# Calculated density of states near the Fermi level and Fermi velocity of crystals of space group P4_2/mmc

For 9 crystals of space group P4_2/mmc, the density of states near the Fermi level and Fermi velocity were calculated with PBE using FLEUR MaX-R8.1, and the results are collected in the following table. All calculations start from structures relaxed earlier with PBEsol. No calculation is needed for the mean atomic mass, which is given by the formula.

| crystal | DOS within 0.2 eV of the Fermi level (states/eV per atom) | mean Fermi velocity (×10⁵ m/s) | mean atomic mass (u) |
|---|---|---|---|
| FeO | 0.89 | 1.7 | 35.92 |
| CoO | 1.06 | 1.7 | 37.47 |
| TiH | 0.56 | 2.5 | 24.44 |
| MnO | 0.50 | 2.6 | 35.47 |
| PbS | 0.62 | 3.6 | 119.63 |
| LiO | 0.38 | 4.3 | 11.47 |
| SnS | 0.49 | 5.0 | 75.38 |
| MoH | 0.54 | 5.1 | 48.48 |
| GeH | 0.28 | 11.3 | 36.82 |

- At one end of the range lies CoO, with a density of states near the Fermi level of 1.06 states/eV per atom. At the other lies GeH, with 0.28 states/eV per atom.
- On the whole, a higher Fermi velocity goes with a lower density of states near the Fermi level in this table.
- Compared with LiO, MoH has the higher Fermi velocity (5.1 ×10⁵ m/s against 4.3 ×10⁵ m/s). Even so, its density of states near the Fermi level is higher: 0.54 states/eV per atom against 0.38 states/eV per atom.